# Crystals that contain selenium: density of states near the Fermi level and maximum atomic spin moment

Given below are density of states near the Fermi level and maximum atomic spin moment of 10 crystals that contain selenium, as calculated with LDA using GPAW. Relaxation of the structures was done earlier, with PBE+D3(BJ), a different method.

```
crystal,structure,DOS within 0.2 eV of the Fermi level (states/eV per atom),max. spin moment of an atom (μB)
ReTeSe,P-6m2,0.97,0.00
VReSe2S2,P3m1,0.86,0.00
Re2TeSe3,P3m1,0.85,0.00
NbReSe3S,P3m1,0.77,0.00
TaVSe4,P-6m2,0.76,0.65
NbReSe2S2,P3m1,0.74,0.00
VWSeS3,P3m1,0.53,0.00
ZrVSe2S2,P-3m1,0.45,1.07
VSnSe2S2,P3m1,0.41,1.06
ZrVSe2S2,P3m1,0.39,1.01
```

A larger maximum atomic spin moment mostly goes with a lower density of states near the Fermi level here. The trend is not followed by TaVSe4 and VWSeS3. The maximum atomic spin moment of TaVSe4 is larger (0.65 μB, against 0.00 μB for VWSeS3), while the density of states near the Fermi level of TaVSe4, at 0.76 states/eV per atom, is higher than the 0.53 states/eV per atom of VWSeS3. Whether each of these crystals can be made is not shown by such calculations, and some are known only on paper.